Table of surface energy, ionisation energy, mean nearest-neighbour distance and band gap for films with (010) faces that contain oxygen

Calculations with PBEsol in Quantum ESPRESSO gave the surface energy, ionisation energy, mean nearest-neighbour distance and band gap listed here for 16 films with (010) faces that contain oxygen.

| crystal | crystal structure | film | surface energy (J/m²) | ionisation energy (eV) | mean nearest-neighbour distance (Å) | band gap (eV) |
|---|---|---|---|---|---|---|
| SiO2(010) | Pna2_1 | 7.1 Å | 2.006 | 7.972 | 1.5846 | 3.6 |
| YTaO4(010) | P2/c | 16.3 Å | 0.744 | 7.629 | 1.9647 | 4.1 |
| HfO2(010) | Pca2_1 | 5.0 Å | 1.811 | 7.233 | 1.9959 | 3.6 |
| YNbO4(010) | P2/c | 10.8 Å | 1.442 | 7.065 | 1.9308 | 3.2 |
| TaVO5(010) | P2_1/m | 7.4 Å | 0.558 | 6.630 | 1.7728 | 1.7 |
| KLaC2O6(010) | C2/m | 5.0 Å | 0.634 | 6.417 | 1.5366 | 3.8 |
| LaBO3(010) | Pnma | 5.1 Å | 1.294 | 6.264 | 1.5519 | 3.6 |
| SrSO3(010) | P2_1/m | 5.3 Å | 0.528 | 5.897 | 1.7245 | 4.3 |
| Ta2O5(010) | Cmmm | 6.5 Å | 0.780 | 5.649 | 1.9261 | 1.9 |
| Mg2CdO3(010) | Immm | 6.7 Å | 0.750 | 5.059 | 2.1483 | 1.9 |
| Na2ZnGeO4(010) | C222_1 | 7.7 Å | 1.050 | 4.907 | 1.8883 | 2.4 |
| LaY3O6(010) | Cm | 5.5 Å | 1.445 | 3.938 | 2.1705 | 2.5 |
| ZrO2(010) | P2_1/c | 7.8 Å | 2.457 | 3.678 | 2.0157 | 2.1 |
| SrCa3O4(010) | C2/m | 6.9 Å | 1.380 | 3.574 | 2.2328 | 2.2 |
| KY2AgO4(010) | C2/m | 5.1 Å | 1.309 | 3.246 | 2.2010 | 1.2 |
| CsO(010) | Immm | 12.7 Å | 0.176 | 2.323 | 2.1701 | 1.2 |

On the whole, the band gap rose with the ionisation energy, though not in every case. This did not hold for TaVO5(010) and LaY3O6(010). TaVO5(010) had a higher ionisation energy (6.630 eV, against 3.938 eV for LaY3O6(010)), and yet its band gap was smaller: 1.7 eV against 2.5 eV. A further exception appeared when SiO2(010) was compared with SrSO3(010). Despite the higher ionisation energy of SiO2(010) (7.972 eV, against 5.897 eV for SrSO3(010)), the band gap of SiO2(010) came out smaller: 3.6 eV for SiO2(010) and 4.3 eV for SrSO3(010).